Minimum direct gap, layer spacing, mean nearest-neighbour distance and energy above the bulk for a set of sheets that contain zirconium

We calculate the minimum direct gap, layer spacing, mean nearest-neighbour distance and energy above the bulk of 7 sheets that contain zirconium. We use r2SCAN+D3(BJ) and run the calculations in the unnamed plane-wave code. The table below shows the results.

| crystal | form | minimum direct gap (eV) | layer spacing (Å) | mean nearest-neighbour distance (Å) | energy above the bulk (J/m²) |
|---|---|---|---|---|---|
| ZrS3 | 2 layers | 1.52 | 8.93 | 2.3363 | 0.38 |
| ZrTiP2Cl2 | 2 layers | 1.40 | 6.01 | 2.4817 | 0.36 |
| ZrHfSn2S8 | 2 layers | 1.85 | 5.95 | 2.5404 | 0.31 |
| Zr2Hf3SeS9 | 2 layers | 1.32 | 5.93 | 2.5528 | 0.34 |
| ZrSnS4 | 3 layers | 1.23 | 5.92 | 2.5542 | 0.32 |
| Zr3TiSe8 | 2 layers | 0.76 | 7.98 | 2.5609 | 0.35 |
| ZrHf2Te2S4 | 2 layers | 1.21 | 6.48 | 2.6131 | 0.30 |

As a rule, a larger mean nearest-neighbour distance comes with a lower energy above the bulk. The rule is a tendency, not a law. An exception is Zr3TiSe8 against ZrHfSn2S8: Zr3TiSe8 has the larger mean nearest-neighbour distance of the two (2.5609 Å against 2.5404 Å), yet its energy above the bulk of 0.35 J/m² is higher than that of ZrHfSn2S8 (0.31 J/m²).